### Films that contain arsenic: surface energy and mean nearest-neighbour distance

All 16 films that contain arsenic in the table were run through UPET 0.3.1 with PET-MAD-S 1.6 to obtain their surface energy and mean nearest-neighbour distance.

```
crystal,crystal structure,film,surface energy (J/m²),mean nearest-neighbour distance (Å)
ZnCdAsI(11-20),R3m,8.9 Å,0.210,2.491
Ga3As2N(11-20),P3m1,3.7 Å,0.234,2.132
ZnSnSbAs(11-20),R3m,4.3 Å,0.479,2.530
AlIn4Sb3As2(010),Cm,8.9 Å,0.515,2.621
In3SbAsP(010),Imm2,8.7 Å,0.533,2.619
GaInAsN(11-20),P3m1,7.6 Å,0.559,2.069
GaAs(10-10),wurtzite,7.0 Å,0.582,2.401
Ga2In2As3P(11-20),R3m,6.1 Å,0.628,2.463
GaIn2As2P(010),Cm,6.2 Å,0.692,2.459
AlInAsP(11-20),R3m,10.2 Å,0.709,2.431
BaZnAsF(100),P4/nmm,6.3 Å,0.711,2.500
SrAg4As2(10-11),R-3m,3.9 Å,0.840,2.611
AlGa2AsP2(11-20),P3m1,5.9 Å,0.899,2.352
Al3AsP2(100),Imm2,11.8 Å,0.939,2.361
CuAsS(001),Pnma,8.0 Å,1.111,2.204
ZrCuSiAs(100),P4/nmm,3.6 Å,1.409,2.463
```

Across these crystals, mean nearest-neighbour distance and surface energy do not follow each other in any evident way. With almost equal mean nearest-neighbour distance, 2.459 Å for GaIn2As2P(010) and 2.463 Å for ZrCuSiAs(100), the two still end up far apart in surface energy, at 0.692 J/m² and 1.409 J/m². Averaged over the 3 crystals that contain zinc, the surface energy is 0.467 J/m². The remaining crystals average 0.742 J/m².